Crystals of 5 elements: shear modulus and elastic constant C12

Here are 10 crystals of 5 elements, each with its shear modulus and elastic constant C12. None of these numbers is measured. They come from SevenNet-l3i5+D3(BJ) calculations that I ran in SevenNet 0.13.0.

| crystal | shear modulus (GPa) | C12 (GPa) |
|---|---|---|
| BaNaHfNbO6 (F-43m) | 96.31 | 83.1 |
| ZrHfSiGeO8 (I-4m2) | 88.56 | 74.7 |
| LaYScAlO6 (R3) | 65.69 | 115.7 |
| Sr3TaGa3Si2O14 (P321) | 45.47 | 65.3 |
| BaGaBH2O3 (P6_3/m) | 23.84 | 69.0 |
| Al4In4Sb4AsP3 (R3m) | 23.43 | 37.5 |
| BaGaBCl2O3 (P6_3/m) | 19.00 | 63.6 |
| Na2InH4BrO4 (P4/nmm) | 12.68 | 28.2 |
| Na2InH4IO4 (P4/nmm) | 12.60 | 26.6 |
| CsKSI3Br3 (R3m) | 2.57 | 11.8 |

- Of all the crystals in the table, BaNaHfNbO6 has the highest shear modulus, 96.31 GPa. The lowest shear modulus, 2.57 GPa, belongs to CsKSI3Br3.
- Crystals with a higher shear modulus mostly turn out to have a higher elastic constant C12 as well.
- The rule does not hold for BaNaHfNbO6 compared with LaYScAlO6. Its shear modulus is higher (96.31 GPa versus 65.69 GPa), but its elastic constant C12 is lower (83.1 GPa versus 115.7 GPa).
- Splitting the table in two, I get a mean shear modulus of 16.24 GPa for the 3 crystals that contain indium and of 48.78 GPa for the rest.